# Computed change in volume per atom and distance to the site's neighbours for a set of point defects in crystals that contain tellurium

The table holds change in volume per atom and distance to the site's neighbours for 9 point defects in crystals that contain tellurium. The values come from MACE-MPA-0 calculations run in MACE 0.3.16.

| crystal | crystal structure | defect | change in volume (%) | mean distance to neighbours (Å) |
|---|---|---|---|---|
| Sn3PbTe4 | Cmmm | Sb-doped, cell of 32 atoms | 0.014 | 3.15 |
| ZnCd6Te7 | Cm | 16.7% In | 2.132 | 2.95 |
| HgTe | zinc blende | Ni-doped, cell of 32 atoms | −3.235 | 2.53 |
| RuTeSe | Pmn2_1 | Bi-doped, cell of 24 atoms | 2.025 | 2.74 |
| AgInTe2 | R3m | Mg-doped, cell of 28 atoms | 1.206 | 2.82 |
| Zn2TeS | P3m1 | 25% Al | −0.120 | 2.64 |
| MgTe | wurtzite | As-doped, cell of 36 atoms | −0.324 | 2.55 |
| Na6MnTe4 | P6_3mc | 12.5% Sb | 0.183 | 2.61 |
| ZnTe | zinc blende | 12.5% Al | −0.921 | 2.68 |

The largest distance to the site's neighbours in the table belongs to Sb-doped Sn3PbTe4 (3.15 Å), the smallest to Ni-doped HgTe (2.53 Å). As a rule, a larger distance to the site's neighbours goes with a larger change in volume per atom, though not in every case. Compare Sb-doped Sn3PbTe4 with Bi-doped RuTeSe: distance to the site's neighbours 3.15 Å against 2.74 Å, change in volume per atom 0.014 % against 2.025 %. The distance to the site's neighbours of Sb-doped Sn3PbTe4 is larger, yet its change in volume per atom is smaller. ZnTe with 12.5% Al and Na6MnTe4 with 12.5% Sb also break the trend. ZnTe with 12.5% Al has the larger distance to the site's neighbours, 2.68 Å against 2.61 Å, yet its change in volume per atom is smaller than that of Na6MnTe4 with 12.5% Sb, −0.921 % against 0.183 %. Ni-doped HgTe and As-doped MgTe have nearly the same distance to the site's neighbours (2.53 Å and 2.55 Å) but clearly different change in volume per atom (−3.235 % and −0.324 %).